Formation energies of crystals that contain germanium

For 13 crystals that contain germanium, the formation energies were computed at the LDA level with VASP 6.6.1. The results are collected in the table. The column of mean atomic masses is taken from the formulas and does not stem from the calculations.

```
crystal        structure  mean atomic mass (u)  formation energy (eV/atom)
Si4GeCN8             R3m                  22.1                      −0.681
La2Ag2Ge3O10      I4/mmm                  51.3                      −2.214
Hf2GeSnO8           Immm                  56.4                      −2.969
Zn2GeSe2S2          Fmm2                  60.8                      −0.569
TiGe2               Fddd                  64.4                      −0.529
ZrHfCo4Ge4          Cmmm                  79.6                      −0.561
NbWSi2Ge2           Amm2                  79.7                      −0.327
Cs2Ge2I2Br3Cl         P1                  94.0                      −1.330
Sc2GeTe4            Cmme                  96.1                      −0.820
Pd3Ge             I4/mcm                  98.0                      −0.474
GeBiSbSe4          I-4m2                 102.8                      −0.184
Ge5Sn2Te7           C2/m                 106.7                      −0.137
PdPtGe2           Pmn2_1                 111.7                      −0.529
```

Of all entries, the formation energy is highest for Ge5Sn2Te7 (−0.137 eV/atom) and lowest for Hf2GeSnO8 (−2.969 eV/atom). The formation energy is mostly higher where the mean atomic mass is higher.

This tendency is not followed by Sc2GeTe4 and TiGe2. Although Sc2GeTe4 has the higher mean atomic mass (96.1 u against 64.4 u), its formation energy is lower (−0.820 eV/atom against −0.529 eV/atom). The tendency is likewise not followed by Cs2Ge2I2Br3Cl and Zn2GeSe2S2. The higher mean atomic mass is found for Cs2Ge2I2Br3Cl (94.0 u, compared with 60.8 u for Zn2GeSe2S2), while the formation energy of Cs2Ge2I2Br3Cl, −1.330 eV/atom, is lower than that of Zn2GeSe2S2, −0.569 eV/atom.